### Crystals that contain magnesium: calculated volume per atom and density

Listed below are the calculated volume per atom and density of 14 crystals that contain magnesium. The calculations were done with PET-OMAD-S in UPET 0.3.1. Unlike the other columns, the mean atomic mass does not come from the calculations but simply from the formula.

\begin{tabular}{lrrrr}
\hline
crystal & structure & volume per atom (Å³) & mean atomic mass (u) & density (g/cm³) \\
\hline
MgZnSi2O6 & R3 & 8.9 & 24.18 & 4.495 \\
MgZn3O4 & R3m & 11.8 & 35.56 & 4.991 \\
CaMg2C3N6 & C2/m & 11.9 & 17.40 & 2.436 \\
Rb2MgZnF6 & P4/mmm & 13.6 & 37.46 & 4.562 \\
MgAl & P4/mmm & 18.8 & 25.64 & 2.264 \\
MgPdSb & half-Heusler & 20.5 & 84.16 & 6.815 \\
Mg4NiAg3Sb4 & P-43m & 21.4 & 80.55 & 6.252 \\
Mg6GaSb & Pmm2 & 21.6 & 42.16 & 3.240 \\
Mg5Pb & R32 & 23.2 & 54.79 & 3.925 \\
MgZn2CdSe4 & Pm & 24.7 & 72.92 & 4.903 \\
SrMgSi & P4/nmm & 25.1 & 46.67 & 3.092 \\
Mg3ZnTeSe2S & Amm2 & 25.8 & 56.99 & 3.668 \\
MgPbBi2 & P4/mmm & 28.2 & 162.37 & 9.550 \\
MgZn2Te3 & Imm2 & 29.7 & 89.64 & 5.011 \\
\hline
\end{tabular}

Looking down the table, one sees that the volume per atom mostly follows the mean atomic mass: crystals with a higher mean atomic mass usually have a larger volume per atom. MgPdSb is an exception to this trend: its mean atomic mass is higher than that of SrMgSi (84.16 u against 46.67 u), yet its volume per atom is smaller (20.5 Å³ against 25.1 Å³). At the two ends of the range in volume per atom are MgZn2Te3, with 29.7 Å³, and MgZnSi2O6, with 8.9 Å³. Calculations of this kind do not show whether all of these crystals can be made, and some of them exist only on paper.